This table collects calculated values of minimum direct gap, formation energy, density and mean nearest-neighbour distance for 6 crystals that contain copper. The calculations used TPSS as implemented in VASP 6.6.1.

```
crystal          minimum direct gap (eV)  formation energy (eV/atom)  density (g/cm³)  mean nearest-neighbour distance (Å)
CuPF4 (R-3m)                       0.685                      -1.243            3.873                                 1.89
CuAsF4 (R-3m)                      0.803                      -1.410            4.873                                 2.11
CuBiF4 (R-3m)                      0.819                      -1.763            6.748                                 2.33
CuSbF4 (R-3m)                      1.065                      -1.645            5.305                                 2.25
NbCu3S4 (P-43m)                    2.103                      -0.513            4.042                                 2.35
TaCu3S4 (P-43m)                    2.399                      -0.537            4.885                                 2.34
```

- Where the density is higher, the formation energy is usually lower.
- The tendency does not hold for NbCu3S4 and CuPF4. Although the density is higher for NbCu3S4, at 4.042 g/cm³ compared with 3.873 g/cm³, its formation energy of -0.513 eV/atom is higher than the -1.243 eV/atom of CuPF4.
- Consider CuPF4 3.873 g/cm³, CuAsF4 4.873 g/cm³, CuSbF4 5.305 g/cm³, CuBiF4 6.748 g/cm³. These crystals differ in a single element from one group, and their density grows with every step down the group.
- Among these crystals, CuBiF4 reaches the highest density. The crystal with the lowest density is CuPF4.
- Similar densities need not mean similar formation energies. For CuAsF4 and TaCu3S4 the density is 4.873 g/cm³ and 4.885 g/cm³, while the formation energy is -1.410 eV/atom and -0.537 eV/atom.